### Values of Poisson's ratio, estimated Vickers hardness and formation energy for crystals that contain arsenic

Calculations with r2SCAN in GPAW yield the Poisson's ratio, estimated Vickers hardness and formation energy of the 10 crystals that contain arsenic in the table.

| crystal | Poisson's ratio | estimated Vickers hardness (GPa) | formation energy (eV/atom) |
|---|---|---|---|
| Al4AsP3 (Pm) | 0.265 | 7.29 | -0.7147 |
| Ga4SbAs3 (P-43m) | 0.239 | 6.51 | -0.3770 |
| Al3As2P (I-4m2) | 0.260 | 7.10 | -0.6688 |
| In4AsP3 (Pm) | 0.288 | 4.96 | -0.3794 |
| Al4AsP3 (P-43m) | 0.260 | 7.50 | -0.7207 |
| Al4As3P (P-4m2) | 0.257 | 7.00 | -0.6608 |
| In3As2P (I-4m2) | 0.285 | 4.68 | -0.3891 |
| AlAs (wurtzite) | 0.260 | 6.58 | -0.6296 |
| GaAs (zinc blende) | 0.238 | 7.11 | -0.4591 |
| Al3AsP2 (Imm2) | 0.259 | 7.42 | -0.7118 |

Of the crystals listed, Al4AsP3 (P-43m) has the highest estimated Vickers hardness, at 7.50 GPa, and In3As2P the lowest estimated Vickers hardness, at 4.68 GPa. The estimated Vickers hardness and the formation energy tend to move in opposite directions across the table. The tendency does not hold for Ga4SbAs3 and In3As2P: the estimated Vickers hardness of Ga4SbAs3 is higher (6.51 GPa against 4.68 GPa), but its formation energy, -0.3770 eV/atom, is higher than that of In3As2P, -0.3891 eV/atom. GaAs and Al4As3P form another exception. Although the estimated Vickers hardness of GaAs is higher (7.11 GPa against 7.00 GPa), its formation energy is higher (-0.4591 eV/atom against -0.6608 eV/atom). The 6 crystals that contain aluminium have a mean estimated Vickers hardness of 7.15 GPa, the others one of 5.81 GPa. Although the estimated Vickers hardness of Al3As2P (7.10 GPa) is close to that of GaAs (7.11 GPa), their formation energy differs clearly: -0.6688 eV/atom against -0.4591 eV/atom.